For 7 crystals that contain oxygen, the band gaps were calculated with r2SCAN in GPAW 26.7.0, and the results are collected below. The column with the mean atomic mass comes from the formula of each crystal, not from the calculations.

```
crystal           band gap (eV)  mean atomic mass (u)
HfWO4 (P4/mmm)              0.0                 71.05
RbAgO (I4/mmm)              1.9                 69.78
GePb2O6 (C222)              1.2                 64.78
Ti2TaIrO8 (Pmmm)            0.0                 49.74
HfGe3O8 (Cmmm)              2.6                 43.70
Na2TeO3 (P-3)               3.6                 36.93
Mg3ZnO4 (P4/mmm)            3.4                 25.29
```

On the whole, the band gap is smaller where the mean atomic mass is higher, although the rule is not strict. One exception is RbAgO, which has a higher mean atomic mass than Ti2TaIrO8 (69.78 u against 49.74 u) but a larger band gap (1.9 eV against 0.0 eV). For HfWO4 and RbAgO, the mean atomic masses nearly agree at 71.05 u and 69.78 u, while the band gaps, 0.0 eV and 1.9 eV, are clearly apart.